For 17 carbon vacancies, the maximum shift of a host atom and outward shift of the neighbours were computed with MACE using MACE-MPA-0. The values are collected in the table below.

| crystal | crystal structure | defect | max. shift of a host atom (Å) | mean outward shift of neighbours (Å) |
|---|---|---|---|---|
| Si9SnC2 | Cm | C vacancy (next to 4 Si), cell of 35 atoms | 1.6 | -0.226 |
| WSiC2 | P3m1 | C vacancy (next to 1 Si and 3 W), cell of 35 atoms | 0.6 | 0.035 |
| Si7Ge2C3 | Cm | C vacancy (site 2 of 3), cell of 35 atoms | 0.4 | -0.115 |
| Si2Ge3C3 | P3m1 | C vacancy (site 1 of 3), cell of 31 atoms | 0.3 | 0.153 |
| WMoSi2C4 | P3m1 | C vacancy (next to 3 Mo and 1 Si), cell of 31 atoms | 0.2 | -0.183 |
| Si2C | P3m1 | C vacancy (site 2 of 2), cell of 23 atoms | 0.2 | -0.142 |
| Hf3Ti3C2N4 | Cm | C vacancy (next to 2 Hf and 4 Ti), cell of 35 atoms | 0.2 | 0.118 |
| Hf7TiC4N4 | Pmm2 | C vacancy (next to 4 Hf and 2 Ti), cell of 31 atoms | 0.2 | 0.098 |
| HfTiCN | R3m | C vacancy, cell of 27 atoms | 0.2 | 0.116 |
| Ti4CN3 | P4/mmm | C vacancy, cell of 31 atoms | 0.1 | 0.090 |
| HfC | I4/mmm | C vacancy, +0.5% biaxial strain in the (001) plane, cell of 31 atoms | 0.1 | 0.094 |
| Ti2NbCN2 | P3m1 | C vacancy, cell of 23 atoms | 0.1 | 0.058 |
| Zr3C2 | R-3c | C vacancy, cell of 29 atoms | 0.1 | 0.063 |
| SiC | P6_3mc | C vacancy (site 2 of 2), cell of 31 atoms | 0.1 | -0.051 |
| Ta2W2CN3 | Cmm2 | C vacancy, cell of 31 atoms | 0.1 | -0.031 |
| Zr4Al2CO | P-3m1 | C vacancy, cell of 31 atoms | 0.1 | 0.050 |
| Nb3CN2 | P-6m2 | C vacancy, cell of 23 atoms | 0.0 | 0.024 |

No crystal in the table exceeds the C vacancy in Si2Ge3C3 in outward shift of the neighbours (0.153 Å), and none falls below the C vacancy in Si9SnC2 (-0.226 Å). The outward shift of the neighbours gives little indication of the maximum shift of a host atom here.